### Lattice parameter a and Fermi velocity of crystals with the rock-salt structure from calculation

Below are 13 crystals with the rock-salt structure. For each one, VASP 6.6.1 calculations at the revTPSS level give the lattice parameter a and Fermi velocity shown.

| crystal | a (Å) | mean Fermi velocity (×10⁵ m/s) |
|---|---|---|
| HfN | 4.51 | 10.92 |
| ZrN | 4.58 | 10.22 |
| TaC | 4.45 | 9.86 |
| AlSb | 5.69 | 8.95 |
| InAs | 5.66 | 8.15 |
| LuBi | 6.16 | 7.46 |
| AlAs | 5.25 | 7.42 |
| LaO | 5.13 | 7.41 |
| YBi | 6.28 | 7.35 |
| TiN | 4.24 | 7.25 |
| ScSb | 5.84 | 6.97 |
| NdO | 4.98 | 3.02 |
| CdO | 4.73 | 2.27 |

The lattice parameter a is largest for YBi, at 6.28 Å, and smallest for TiN, at 4.24 Å. This set of crystals shows no clear link between Fermi velocity and lattice parameter a. YBi and TiN have nearly the same Fermi velocity (7.35 ×10⁵ m/s and 7.25 ×10⁵ m/s) but clearly different lattice parameters a: 6.28 Å and 4.24 Å.